Crystals that contain sulfur: band gap, mean nearest-neighbour distance and density

Calculated values (HISS+SOC, the unnamed code) of the band gap, mean nearest-neighbour distance and density are listed for 15 crystals that contain sulfur. The mean atomic mass is not a calculated result. It follows from the formula.

```
crystal,band gap (eV),mean nearest-neighbour distance (Å),density (g/cm³),mean atomic mass (u)
LiGaS2 (I-42d),4.859,2.31,2.965,35.2
Li2Ga2SeS3 (C2),4.491,2.32,3.326,41.1
LiGaSeS (I2_12_12_1),4.189,2.35,3.660,46.9
Li2Ga2Se3S (C2),3.855,2.36,3.955,52.8
GaCuS2 (I-42d),2.876,2.29,4.386,49.3
HfS2 (Pca2_1),2.341,2.53,6.839,80.9
ZrS2 (Pca2_1),2.096,2.54,4.315,51.8
SrPtS2O (Cmcm),1.899,2.36,6.135,72.6
BaW2S6 (C2/m),1.581,2.40,5.160,77.5
TiS2 (Pca2_1),1.371,2.36,3.643,37.3
SnS2 (Pbcn),0.399,2.49,4.683,60.9
PbSeS (P4/mbm),0.252,2.50,7.021,106.1
GeSeS (P4/mbm),0.000,2.43,4.915,61.2
SnSeS (P4/mbm),0.000,2.49,5.303,76.6
SiSeS (P4/mbm),0.000,2.41,3.980,46.4
```

Of all entries, PbSeS has the highest density and LiGaS2 the lowest: 7.021 g/cm³ and 2.965 g/cm³. The mean atomic mass tends to be higher where the density is higher. An exception: the density of GaCuS2 is higher than that of Li2Ga2Se3S (4.386 g/cm³ against 3.955 g/cm³), but its mean atomic mass is lower (49.3 u against 52.8 u). Li2Ga2Se3S is less dense than GaCuS2 because its atoms occupy more space (22.2 Å³ against 18.7 Å³ per atom). This outweighs the higher mean atomic mass of Li2Ga2Se3S.